Using CP2K 2026.2 and PBE, we obtained the formation energy and mean nearest-neighbour distance of 9 crystals that contain ruthenium, listed in the table that follows.

| crystal | structure | formation energy (eV/atom) | mean nearest-neighbour distance (Å) |
|---|---|---|---|
| Hf2AlRu3 | P-3m1 | -0.789 | 2.681 |
| Al2Ru | Fddd | -0.698 | 2.589 |
| Ta3Ru3SiGe2 | P-6 | -0.399 | 2.524 |
| Pt3RuSi2Ge2 | Pm | -0.540 | 2.470 |
| CoPdRu2Si8 | R-3m | -0.249 | 2.392 |
| Ni3RuSi8 | P4/mmm | -0.341 | 2.360 |
| Ni2PtRuSi4 | Pm | -0.552 | 2.355 |
| CoNiRu2Si8 | P2/m | -0.308 | 2.338 |
| CoNiRuSi6 | P3m1 | -0.317 | 2.337 |

As a rule, though not a strict one, the formation energy decreases as the mean nearest-neighbour distance increases. Compare Ta3Ru3SiGe2 and Ni2PtRuSi4. Ta3Ru3SiGe2 has the larger mean nearest-neighbour distance, 2.524 Å against 2.355 Å, yet the formation energy of Ta3Ru3SiGe2, at -0.399 eV/atom, is higher than the -0.552 eV/atom of Ni2PtRuSi4. Another case runs against the tendency as well. Although the mean nearest-neighbour distance of CoPdRu2Si8 (2.392 Å) is larger than that of CoNiRuSi6 (2.337 Å), the formation energy of CoPdRu2Si8 is higher than that of CoNiRuSi6, with -0.249 eV/atom against -0.317 eV/atom.

The calculations do not establish that every crystal in this set can be made. Some exist only on paper.